Table of band gaps for crystals of three elements

For 12 crystals of three elements, the table gives the band gaps. The values come from calculations with HSE03, carried out in the unnamed plane-wave code. The crystal structures had been relaxed beforehand with a different method, PBEsol. The column of mean atomic masses is taken from the formulas rather than computed.

\begin{tabular}{lrrr}
\hline
crystal & structure & mean atomic mass (u) & band gap (eV) \\
\hline
Al2AsP & R3m & 40.0 & 1.812 \\
ZrTiS4 & P-4m2 & 44.6 & 0.860 \\
Si3Ge3N8 & C2 & 29.6 & 4.236 \\
LaTaO4 & C2/c & 64.0 & 5.354 \\
CaTiO3 & cubic perovskite & 27.2 & 3.163 \\
Cu3AgN & Pm-3m & 62.5 & 0.000 \\
AlInP2 & Pmc2\_1 & 50.9 & 2.054 \\
TaSbO4 & Cmmm & 61.1 & 1.560 \\
TiPdSi & half-Heusler & 60.8 & 1.002 \\
CrBiO3 & R32 & 61.8 & 1.935 \\
Al4Sb3As & P-43m & 68.5 & 1.294 \\
Ni3AgN & Pm-3m & 59.6 & 0.000 \\
\hline
\end{tabular}

For the 4 crystals that contain oxygen, the mean band gap is 3.003 eV. It is 1.407 eV for all other crystals. No clear trend links the mean atomic mass to the band gap here.